The table lists the minimum direct gap and effective hole mass of 8 crystals that contain selenium. The values were calculated with PBEsol in GPAW. The geometries come from an earlier relaxation with PBE.

```
crystal,minimum direct gap (eV),hole mass (mₑ)
GePSe3 (P2_1/c),1.4,0.972
K8SeO3 (Pm-3m),1.4,4.314
SiPSe3 (P2_1/c),1.3,1.424
Mg6TeSe2S3 (P3m1),1.3,0.474
Pb2SeS (R3m),1.1,0.621
MgPbSeS (R3m),1.0,0.281
AlInCu2Se4 (P-3m1),0.5,0.605
MgCd3Te2Se2 (P3m1),0.3,0.177
```

Among these crystals, the effective hole mass is largest for K8SeO3 and smallest for MgCd3Te2Se2. The values are 4.314 mₑ and 0.177 mₑ. Most crystals with a larger minimum direct gap also show a larger effective hole mass. Mg6TeSe2S3 goes against this tendency when set beside Pb2SeS. Its minimum direct gap is larger (1.3 eV against 1.1 eV). Its effective hole mass is smaller (0.474 mₑ against 0.621 mₑ). The 3 crystals that contain magnesium have a mean effective hole mass of 0.311 mₑ. The others have a mean of 1.587 mₑ. Whether all of these crystals can be made is not shown by such calculations. Some of them exist only on paper.